Computed band gaps in crystals that contain oxygen

For 9 crystals that contain oxygen I calculated the band gaps with PBEsol, using Elk 10.4.9, and the following table sets out the results. For the structures I relied on a prior relaxation with r2SCAN, a separate method from the one behind these numbers. The mean atomic mass is taken from the formula, so it is not a calculated result like the rest of the table. With PBEsol, calculated band gaps tend to come out smaller than measured ones.

```
crystal    structure  mean atomic mass (u)  band gap (eV)
ZrO2            Pbcn                    41          4.244
Y2O3           P-3m1                    45          4.099
SrO        rock salt                    52          3.210
Rb2NbSbO6      Fm-3m                    48          2.007
SnO2            Pbcn                    50          1.240
CaHgSO        P6_3mc                    72          0.715
InO           I4/mmm                    65          0.472
YO         rock salt                    52          0.000
TaO2        I4_1/amd                    71          0.000
```

Where the mean atomic mass is higher, the band gap is mostly smaller. I would point to CaHgSO and YO as a case that goes against this. Although CaHgSO has the higher mean atomic mass (72 u, compared with 52 u), its band gap (0.715 eV) is larger than that of YO (0.000 eV).